Listed: effective hole mass and band gap of 12 crystals that contain copper, computed with PBEsol in GPAW. The mean atomic mass column is fixed by composition and is not a result of the calculations.

| crystal | hole mass (mₑ) | band gap (eV) | mean atomic mass (u) |
|---|---|---|---|
| KCu3O2 (R-3m) | 3.24 | 1.283 | 44 |
| Cs3CuS (P6_3/mmc) | 3.01 | 1.719 | 99 |
| CuSbC2O6 (R-3) | 2.45 | 1.042 | 31 |
| ScCd2CuS4 (I-42m) | 1.98 | 1.383 | 58 |
| RbMnCuS2 (I-4m2) | 1.12 | 1.210 | 54 |
| NaCuI2 (R-3m) | 0.96 | 1.411 | 85 |
| Cu3TeS3Cl (R3m) | 0.83 | 0.731 | 56 |
| KNaY4Cu2S8 (Amm2) | 0.65 | 0.867 | 50 |
| GaCuS2 (P6_3/mmc) | 0.60 | 0.949 | 49 |
| TaVCu6Se8 (P-4m2) | 0.57 | 0.924 | 78 |
| Cd3Cu2P10 (R3m) | 0.31 | 0.842 | 52 |
| LiCuS (P4_2/mmc) | 0.21 | 0.373 | 34 |

The effective hole mass ranges from 0.21 mₑ for LiCuS to 3.24 mₑ for KCu3O2. A tendency is seen: as the band gap rises, the effective hole mass mostly rises with it. The trend is not followed by NaCuI2 and CuSbC2O6. The band gap of NaCuI2 is larger (1.411 eV, against 1.042 eV for CuSbC2O6), while the effective hole mass of NaCuI2, at 0.96 mₑ, is smaller than the 2.45 mₑ of CuSbC2O6.